Calculated work function and density of states near the Fermi level of films that contain cobalt

For 8 films that contain cobalt I computed the work function and density of states near the Fermi level with rev-vdW-DF2. The calculations were carried out in VASP, and the table summarizes the results. The structures used here had been relaxed with PBE in advance.

```
crystal       crystal structure                    film  work function (eV)  DOS within 0.2 eV of the Fermi level (states/eV per atom)
FeCo2Pt(110)                  –  8 Å, Pt at the surface                5.53                                                       1.09
CoWP(100)                  Pnma                  11.6 Å                5.17                                                       0.79
FeCo(110)                     –  8 Å, Fe at the surface                5.08                                                       0.73
MnFe2Co(110)               P4mm                   8.0 Å                4.97                                                       1.30
Al2CoRu(110)            Heusler                  10.4 Å                4.94                                                       0.71
CoNiGe2(010)             Pmc2_1                   6.0 Å                4.60                                                       0.48
Ta2CoMo(110)            Heusler                   4.5 Å                4.59                                                       1.34
HfCoSi(110)        half-Heusler                  10.2 Å                4.17                                                       0.90
```

The densities of states near the Fermi level and work functions in the table do not vary together in any evident manner. The crystals MnFe2Co(110) and Al2CoRu(110) have nearly the same work function, 4.97 eV and 4.94 eV, yet their densities of states near the Fermi level differ clearly, 1.30 states/eV per atom against 0.71 states/eV per atom. The work function ranges from 4.17 eV for HfCoSi(110) to 5.53 eV for FeCo2Pt(110). I find a mean work function of 5.19 eV for the 3 crystals that contain iron, and of 4.69 eV for the rest.